Volume per atom, bulk modulus and density for a set of crystals of four elements: calculated values

This section reports calculated volume per atom, bulk modulus and density for 8 crystals of four elements. All values were obtained with PBEsol as implemented in the unnamed plane-wave code.

```
crystal      structure  volume per atom (Å³)  bulk modulus (GPa)  density (g/cm³)
Li2WGeO6          P4/m                10.093               170.8              6.0
SiGeSnN4            Cm                10.444               228.0              6.3
YSc3InN5           R3m                12.047               195.6              5.6
ZrGePb2O6         Amm2                13.484               103.5              8.3
Al8NiCuMo2      P4/mmm                17.137               113.6              4.3
Al2In2Sb3As       Amm2                30.085                50.7              5.0
Ba3Na3Bi2P         P-6                32.731                28.9              5.2
CsRbSnI6         F-43m                42.299                11.9              4.8
```

No crystal in the table exceeds the density of ZrGePb2O6, which is 8.3 g/cm³, and none falls below that of Al8NiCuMo2, which is 4.3 g/cm³. A larger volume per atom mostly goes together with a lower density in this table. The tendency does not hold for ZrGePb2O6 and Li2WGeO6: with 13.484 Å³ the volume per atom of ZrGePb2O6 is larger than the 10.093 Å³ of Li2WGeO6, while the density of ZrGePb2O6, 8.3 g/cm³, is higher than that of Li2WGeO6, 6.0 g/cm³. Although ZrGePb2O6 has the larger volume per atom, it is the denser of the two because its atoms are heavier on average, at 67.42 u against 36.63 u for Li2WGeO6. Another exception is found for Ba3Na3Bi2P and Al8NiCuMo2. Although Ba3Na3Bi2P has the larger volume per atom, at 32.731 Å³ against 17.137 Å³, its density of 5.2 g/cm³ is higher than the 4.3 g/cm³ obtained for Al8NiCuMo2. The atoms of Ba3Na3Bi2P are heavier on average than those of Al8NiCuMo2 (103.32 u against 44.17 u). This accounts for the greater density of Ba3Na3Bi2P, even though its volume per atom is larger. The 3 crystals that contain germanium have a mean density of 6.9 g/cm³, compared with 5.0 g/cm³ for the remaining ones.